Using VASP, the defect formation energy, gap between filled and empty levels and maximum atomic spin moment of 10 aluminium vacancies were calculated with PBEsol. The results are set out in the table below.

| crystal | crystal structure | defect | defect formation energy (eV) | gap between filled and empty levels (eV) | max. spin moment of an atom (μB) |
|---|---|---|---|---|---|
| AlGaCu2O4 | P-3m1 | Al vacancy, cell of 31 atoms | 9.58 | 0.00 | 0.23 |
| LiAlO2 | R-3m | Al vacancy, cell of 63 atoms | 11.97 | 0.00 | 0.30 |
| AlBN2 | P-4m2 | Al vacancy, cell of 63 atoms | 7.02 | 0.00 | 0.16 |
| Al3GaO6 | R3 | Al vacancy (site 3 of 3), cell of 39 atoms | 12.30 | 0.00 | 0.34 |
| Sc4Al3GaN8 | Pm | Al vacancy (site 1 of 3), cell of 31 atoms | 7.22 | 0.00 | 0.14 |
| Al2GaInO6 | Cm | Al vacancy (4-fold site), cell of 29 atoms | 12.24 | 0.04 | 0.47 |
| ScAl3Ga2N6 | Cm | Al vacancy (site 1 of 3), cell of 35 atoms | 9.52 | 0.28 | 0.49 |
| AlN | wurtzite | Al vacancy, +1% biaxial strain in the (0001) plane, cell of 35 atoms | 9.57 | 0.31 | 0.41 |
| Al3BN4 | P-42m | Al vacancy (site 2 of 2), +2.4% biaxial strain in the (001) plane, cell of 31 atoms | 7.68 | 0.39 | 0.42 |
| GaAlN2 | C222 | Al vacancy, −1.5% biaxial strain in the (110) plane, cell of 31 atoms | 9.42 | 0.45 | 0.42 |

By and large, maximum atomic spin moment and gap between filled and empty levels rise together in this table, with a larger maximum atomic spin moment usually meaning a larger gap between filled and empty levels. The tendency has exceptions. One is the Al vacancy in ScAl3Ga2N6, which has a larger maximum atomic spin moment than the Al vacancy in GaAlN2 (0.49 μB against 0.42 μB) but a gap between filled and empty levels of 0.28 eV, smaller than the 0.45 eV of the Al vacancy in GaAlN2. The 4 crystals that contain oxygen have a mean gap between filled and empty levels of 0.01 eV, the others one of 0.24 eV. Defect energies here refer to neutral defects, where atoms are exchanged with the pure elements.